The elastic constant C11, maximum zone-centre phonon frequency without LO shift and elastic constant C13 of crystals of space group P3m1

Here we look at 10 crystals of space group P3m1. For each one, the table gives the elastic constant C11, maximum zone-centre phonon frequency without LO shift and elastic constant C13 as calculated with PET-OMat-S using UPET 0.3.1.

| crystal | C11 (GPa) | max. phonon at Γ, no LO shift (cm⁻¹) | C13 (GPa) |
|---|---|---|---|
| CrW3N4 | 315.62 | 708 | 232.79 |
| MoSiN2 | 452.56 | 948 | 99.77 |
| Ni2Cu3Pd4Sn3 | 196.63 | 208 | 95.17 |
| MgHgO2 | 118.15 | 566 | 59.30 |
| InAgAu2Sn | 67.61 | 130 | 54.95 |
| Be2CdHgSe4 | 74.45 | 532 | 35.57 |
| Mg5HgTeSe5 | 62.84 | 306 | 29.36 |
| ZnHgPbSe3 | 44.28 | 182 | 26.16 |
| Zn5Hg3Te8 | 61.21 | 179 | 21.79 |
| LiInTe2 | 37.17 | 296 | 16.03 |

Next, compare elastic constant C13 and elastic constant C11. In this table, a higher elastic constant C13 usually goes along with a higher elastic constant C11. Not every pair follows it. Compare CrW3N4 and MoSiN2: the elastic constant C13 of CrW3N4 is 232.79 GPa, that of MoSiN2 is 99.77 GPa, but for the elastic constant C11 we find 315.62 GPa for CrW3N4 and 452.56 GPa for MoSiN2, so the elastic constant C11 of CrW3N4 is lower.

A quick scan shows that the elastic constant C11 ranges from 37.17 GPa for LiInTe2 up to 452.56 GPa for MoSiN2. The 5 crystals that contain mercury have a mean elastic constant C11 of 72.19 GPa. For the others, the mean is 213.92 GPa.